Calculated distance to the site's neighbours and change in volume per atom for point defects in crystals that contain indium

Below are the distance to the site's neighbours and change in volume per atom for 8 point defects in crystals that contain indium. All values were calculated with SCAN using VASP.

```
crystal     crystal structure                                         defect  mean distance to neighbours (Å)  change in volume (%)
GaIn3N4                  P3m1                     Pb-doped, cell of 32 atoms                           2.2884                   3.3
Ga2InAs2P                P3m1                                          25% S                           2.5715                   1.1
In3SbAs2                I-4m2                     Te-doped, cell of 30 atoms                           2.9042                   1.1
In2Ag9Sn                P-3m1                                         25% Hg                           2.9569                   0.1
InSb                    I-4m2  25% Hg, −1% biaxial strain in the (001) plane                           3.0341                  -0.1
Zn2In2CdO6                R3m                                         25% Ga                           1.9592                  -0.4
AlIn3As4                  R3m                                         25% Si                           2.5747                  -0.4
InAs              zinc blende                                       12.5% Si                           2.4670                  -2.1
```

Pb-doped GaIn3N4 has the largest change in volume per atom in the table, 3.3 %, and InAs with 12.5% Si the smallest, -2.1 %. Sorting by change in volume per atom does not bring the distance to the site's neighbours into any recognisable order for this set.